**Band gaps, calculated for crystals that contain gallium**

Calculated with HSE06@PBE in GPAW, the band gaps of 12 crystals that contain gallium are listed here. Before these calculations, all structures had been relaxed with PBE. The mean atomic masses are fixed by the formulas and were not calculated.

```
crystal                mean atomic mass (u)  band gap (eV)
Ga6AsP4N (P1)                          52.6          0.762
AlGaSbAs (I2_12_12_1)                  73.3          1.177
AlGaIn3As2P3 (Cm)                      68.4          1.201
Al5GaSb2As3P (Pm)                      58.7          1.209
AlGa3Se6 (Cm)                          71.0          1.270
Al3Ga3As5P (P3m1)                      58.0          1.310
YGa2N3 (P3m1)                          45.1          2.240
GaAlP2 (P-4m2)                         39.7          2.310
InGaZnO4 (R3m)                         44.8          2.861
Zn6Al3GaO12 (Cm)                       33.4          3.298
Y2GaInO6 (P-6m2)                       45.8          3.683
AlGa2B3N6 (P3m1)                       23.6          4.064
```

- A higher mean atomic mass tends to go with a smaller band gap, with some exceptions.
- The tendency fails for AlGa3Se6 and Ga6AsP4N: mean atomic mass 71.0 u against 52.6 u, band gap 1.270 eV against 0.762 eV. The crystal with the higher mean atomic mass, AlGa3Se6, has the larger band gap.
- The largest band gap is that of AlGa2B3N6, at 4.064 eV, and the smallest is that of Ga6AsP4N, at 0.762 eV.